# Effective electron mass, effective hole mass and band gap of crystals that contain nitrogen

For 8 crystals that contain nitrogen, we calculated the effective electron mass, effective hole mass and band gap with PBEsol+D3, running SIESTA. Here is what came out. The crystal structures were relaxed beforehand with PBEsol. The mean atomic mass is not a calculated result. It follows directly from the formula.

| crystal | electron mass (mₑ) | mean atomic mass (u) | hole mass (mₑ) | band gap (eV) |
|---|---|---|---|---|
| LiPN2 (I-42d) | 0.4 | 16.48 | 1.2 | 3.6 |
| AlB2N3 (I-4m2) | 0.4 | 15.10 | 0.8 | 3.0 |
| GaAlN2 (P3m1) | 0.2 | 31.18 | 0.7 | 2.9 |
| AlGa2N3 (I-4m2) | 0.2 | 34.74 | 0.5 | 2.5 |
| SiGe5N8 (R-3m) | 0.4 | 35.95 | 0.8 | 2.1 |
| Ga5InN6 (R3) | 0.1 | 45.62 | 0.4 | 1.4 |
| AlIn2N3 (I-4m2) | 0.1 | 49.77 | 0.2 | 0.6 |
| Al2GaP2N (Cm) | 0.4 | 33.27 | 0.5 | 0.4 |

LiPN2 comes out on top for effective hole mass with 1.2 mₑ, while AlIn2N3 sits at the bottom with 0.2 mₑ. On the whole, the effective electron mass follows the effective hole mass upward, although some crystals may not fit the trend. The trend does not hold for GaAlN2 compared with Al2GaP2N. With 0.7 mₑ against 0.5 mₑ, GaAlN2 has the larger effective hole mass, but its effective electron mass of 0.2 mₑ is smaller than that of Al2GaP2N, which is 0.4 mₑ.